Results for crystals that contain fluorine: band gaps

Here the calculated band gaps are shown for 14 crystals that contain fluorine. The values come from HSE06 calculations carried out in VASP. The crystal structures used here were relaxed beforehand with rev-vdW-DF2. The mean atomic mass in the table is not a result of the calculations. It follows directly from the chemical formula.

```
crystal            mean atomic mass (u)  band gap (eV)
Sn4AsClF4 (Cm)                     66.1           1.01
CuBiNF (P3m1)                      76.4           1.06
AuBiNF (P3m1)                     109.7           1.32
AgBiNF (P3m1)                      87.5           1.85
LiBiNF (P3m1)                      62.2           2.40
Sn2OF2 (C2/m)                      58.3           3.28
CuSn2SbF8 (P4mm)                   47.9           3.70
GeF2 (rutile)                      36.9           4.08
GeF2 (fluorite)                    36.9           5.16
GeF2 (P2_12_12_1)                  36.9           5.23
GeF2 (Pnma)                        36.9           5.33
BeGeF4 (Pnma)                      26.3           6.64
BePbF4 (Pnma)                      48.7           6.69
SrBeF4 (Pmmn)                      28.8           9.52
```

The largest band gap in the table belongs to SrBeF4 (9.52 eV), and the smallest to Sn4AsClF4 (1.01 eV). The band gap mostly runs against the mean atomic mass, so that a higher mean atomic mass tends to come with a smaller band gap. This does not hold for BePbF4 and GeF2 (rutile). Although BePbF4 has the higher mean atomic mass of the two (48.7 u against 36.9 u), its band gap is larger, at 6.69 eV against 4.08 eV. A further exception concerns AuBiNF and Sn4AsClF4. AuBiNF has the higher mean atomic mass of the two (109.7 u against 66.1 u), yet its band gap of 1.32 eV is larger than the 1.01 eV of Sn4AsClF4. Among the crystals, 3 contain beryllium. Their mean band gap is 7.62 eV, compared with 3.13 eV for the remaining ones.